## A look at minimum optical phonon frequency and longitudinal speed of sound in crystals that contain potassium

For 13 crystals that contain potassium, the minimum optical phonon frequency and longitudinal speed of sound listed here come from calculations with PET-OMAD-S, carried out in UPET.

```
crystal    structure  min. optical phonon at Γ (cm⁻¹)  longitudinal speed of sound (km/s)
KAuTe       P6_3/mmc                               29                                 2.8
KHgS            C2/m                               42                                 2.8
KIn6Ag4        P-6m2                               43                                 3.2
K2As4S7         C2/c                               31                                 3.2
KTcO4         I4_1/a                               61                                 3.3
KSnAs         P6_3mc                               36                                 3.4
K2TiAs2         Ibam                               59                                 3.5
KLaAl2As2         Pm                               68                                 3.5
KLi2Sb       Heusler                              121                                 3.8
KLuS2           R-3m                               93                                 3.8
KO          P6_3/mmc                               80                                 4.5
KSbO3            R-3                              128                                 5.0
K2TaPO6        Fm-3m                              200                                 8.3
```

The minimum optical phonon frequency spans a range from 29 cm⁻¹ for KAuTe up to 200 cm⁻¹ for K2TaPO6. As a rule, crystals with a higher minimum optical phonon frequency here also have a higher longitudinal speed of sound, though the pattern is not without exceptions. The trend does not always hold. KHgS has a higher minimum optical phonon frequency than K2As4S7 (42 cm⁻¹ against 31 cm⁻¹), yet its longitudinal speed of sound is lower: 2.8 km/s compared with 3.2 km/s. A second exception involves KIn6Ag4 and KSnAs: KIn6Ag4 has the higher minimum optical phonon frequency, 43 cm⁻¹ against 36 cm⁻¹, yet its longitudinal speed of sound is lower, at 3.2 km/s compared with 3.4 km/s for KSnAs. Among the 4 entries that contain oxygen, the mean minimum optical phonon frequency is 117 cm⁻¹, while for the others it is 58 cm⁻¹.